**Status of the basal-plane thermal expansion coefficient at 300 K and heat capacity at 300 K calculations for crystals of two elements**

I have now computed basal-plane thermal expansion coefficient at 300 K and heat capacity at 300 K for 13 crystals of two elements with r2SCAN, running VASP, and the results are collected in the following table.

```
crystal           basal-plane thermal expansion coefficient at 300 K (×10⁻⁶/K)  isobaric heat capacity at 300 K (J/(K·mol of atoms))
InAu2 (I4/mmm)                                                           29.80                                                  26.5
HgS (P3_221)                                                             22.80                                                  23.7
InAs (NiAs type)                                                         17.86                                                  25.6
SiO2 (I-42d)                                                             15.78                                                  14.8
TiSe (WC type)                                                           10.04                                                  23.2
TaPd (P4/mmm)                                                             8.77                                                  24.9
ZrO2 (P4_2/nmc)                                                           8.63                                                  19.2
HfO2 (P4_2/nmc)                                                           8.41                                                  19.2
MoP (NiAs type)                                                           8.35                                                  22.1
MoP (WC type)                                                             5.71                                                  21.5
TiN (P6_3/mmc)                                                            5.00                                                  18.7
SiGe (P-6m2)                                                              3.93                                                  21.4
SiC (P6_3mc)                                                              2.25                                                  13.3
```

The basal-plane thermal expansion coefficient at 300 K ranges from 2.25 ×10⁻⁶/K for SiC to 29.80 ×10⁻⁶/K for InAu2. As far as I can see, the basal-plane thermal expansion coefficient at 300 K tends to follow the heat capacity at 300 K: where the heat capacity at 300 K is higher, the basal-plane thermal expansion coefficient at 300 K is usually larger too. The trend does not hold for MoP (NiAs type) and SiO2. Although the heat capacity at 300 K of MoP (NiAs type) is higher (22.1 J/(K·mol of atoms) compared with 14.8 J/(K·mol of atoms)), its basal-plane thermal expansion coefficient at 300 K of 8.35 ×10⁻⁶/K is smaller than the 15.78 ×10⁻⁶/K of SiO2.